# Calculated maximum shift of a host atom, defect formation energy and maximum gap near the Fermi level of point defects in crystals that contain boron

The following table reports calculated maximum shift of a host atom, defect formation energy and maximum gap near the Fermi level for 6 point defects in crystals that contain boron, obtained with rev-vdW-DF2 in VASP.

```
crystal  crystal structure                                                                      defect  max. shift of a host atom (Å)  defect formation energy (eV)  max. gap near the Fermi level (eV)
BP                   P-6m2                                            O interstitial, cell of 37 atoms                          0.214                          -1.3                               0.547
AlBN2                   Cm                                            O interstitial, cell of 33 atoms                          0.732                          -0.1                               2.187
AlB2N3                  Cm                                          Al-on-B antisite, cell of 36 atoms                          0.343                           1.1                               3.120
BPS4                  I222  P-on-S antisite, +2.4% biaxial strain in the (001) plane, cell of 36 atoms                          0.077                           1.8                               0.926
AlB3N4                  Pm                                            H interstitial, cell of 33 atoms                          0.143                           2.9                               2.599
BN                     R3m                                                 N vacancy, cell of 31 atoms                          0.099                           5.1                               2.477
```

With a defect formation energy of 5.1 eV, the N vacancy in BN stands at the upper end of the range, while the O interstitial in BP, at -1.3 eV, marks the lower end. A larger maximum shift of a host atom is, for most of the crystals, accompanied by a lower defect formation energy. Comparing the O interstitial in AlBN2 and the O interstitial in BP shows a deviation from this behaviour, since the O interstitial in AlBN2 combines a larger maximum shift of a host atom (0.732 Å against 0.214 Å) with a defect formation energy that is higher (-0.1 eV against -1.3 eV).

Only neutral defects are considered here, and the energies assume that atoms are exchanged with the pure elements.